**Density of states near the Fermi level and work function calculated for films that contain platinum**

Using SIESTA 5.4.2, the density of states near the Fermi level and work function of the 9 films that contain platinum collected in this table were computed with BLYP. All crystal structures were relaxed beforehand with PBEsol.

```
crystal          crystal structure    film  DOS within 0.2 eV of the Fermi level (states/eV per atom)  work function (eV)
BaPtAs(001)                  P2_13  10.1 Å                                                        0.4                 2.6
PdPtBiSb(11-20)               P3m1   6.3 Å                                                        0.5                 4.1
PtSi(001)                     Pnma   5.9 Å                                                        0.5                 4.3
Li2Pt3B(001)                P4_332   6.8 Å                                                        0.3                 4.1
VPt3(111)               Cu3Au type   8.9 Å                                                        1.2                 4.7
CoNiPt2(110)                  Pmmm   4.3 Å                                                        1.5                 4.8
CuPt(10-10)                   R-3m   6.2 Å                                                        0.7                 4.9
AgAu2Pt3(010)                 Amm2   5.5 Å                                                        0.7                 5.0
PdPtGe2(010)                Pmc2_1  12.3 Å                                                        0.5                 4.3
```

There is a general tendency for the density of states near the Fermi level to be higher where the work function is larger. Compared with CoNiPt2(110), AgAu2Pt3(010) has a larger work function (5.0 eV vs. 4.8 eV) and still a lower density of states near the Fermi level (0.7 states/eV per atom vs. 1.5 states/eV per atom), contrary to the trend. With 5.0 eV, AgAu2Pt3(010) shows the largest work function in the table, while the smallest work function, 2.6 eV, belongs to BaPtAs(001).